# Computed maximum gap near the Fermi level, substitution energy, change in volume per atom and distance to the site's neighbours of some point defects in crystals that contain zinc

Here we compare 13 point defects in crystals that contain zinc by their maximum gap near the Fermi level, substitution energy, change in volume per atom and distance to the site's neighbours. The values are not measured but calculated, with PBEsol in VASP 6.6.1.

```
crystal     crystal structure                      defect  max. gap near the Fermi level (eV)  substitution energy (eV)  change in volume (%)  mean distance to neighbours (Å)
ZnBeO2                  I-42d  Al-doped, cell of 32 atoms                                 2.8                     -1.27                   0.7                            1.828
Zn2SiSnO6              P2_1/c  Ga-doped, cell of 40 atoms                                 2.0                      4.47                   2.1                            1.958
Mg2ZnO3                I4/mmm   H-doped, cell of 30 atoms                                 3.1                      5.71                   1.5                            2.149
MgZn3O4                  P3m1  Cd-doped, cell of 32 atoms                                 0.9                      3.62                   2.1                            2.154
Mg4ZnO5                  C2/m  As-doped, cell of 30 atoms                                 1.6                      9.52                   8.5                            2.392
ZnTe              zinc blende  As-doped, cell of 32 atoms                                 1.2                      1.04                  -1.7                            2.397
ZnSiAs2                 I-42d  Ge-doped, cell of 32 atoms                                 0.9                      0.19                   0.6                            2.435
ZnCd3SeS3                  Pm  Ag-doped, cell of 32 atoms                                 0.9                      2.19                   0.8                            2.523
ZnSnP2                  I-42d  In-doped, cell of 32 atoms                                 0.8                      0.35                  -0.2                            2.527
ZnAg2SnS4                 I-4  Pb-doped, cell of 32 atoms                                 0.6                      1.05                   0.8                            2.537
ZnCd3Se2S2               P3m1  Mg-doped, cell of 32 atoms                                 0.7                     -1.48                   0.9                            2.543
Mg6ZnCdO8              P4/mmm   P-doped, cell of 32 atoms                                 1.1                      7.55                  10.1                            2.560
ZnCdSe2                  P3m1  Te-doped, cell of 32 atoms                                 0.4                      0.70                   1.4                            2.689
```

Crystals with a larger maximum gap near the Fermi level mostly have a smaller distance to the site's neighbours. Not every pair fits, however. For P-doped Mg6ZnCdO8 and In-doped ZnSnP2 the maximum gap near the Fermi level is 1.1 eV and 0.8 eV, and the distance to the site's neighbours is 2.560 Å and 2.527 Å, so the larger maximum gap near the Fermi level here goes with the larger distance to the site's neighbours. Likewise, As-doped ZnTe and Cd-doped MgZn3O4 do not follow the pattern. The maximum gap near the Fermi level of As-doped ZnTe is larger than that of Cd-doped MgZn3O4 (1.2 eV and 0.9 eV respectively), whereas its distance to the site's neighbours is larger (2.397 Å against 2.154 Å). If we separate the 6 crystals that contain oxygen from the rest, we find a mean maximum gap near the Fermi level of 1.9 eV for them and of 0.8 eV for the others. No crystal in the table exceeds H-doped Mg2ZnO3 in maximum gap near the Fermi level, which reaches 3.1 eV there, and none falls below Te-doped ZnCdSe2, at 0.4 eV.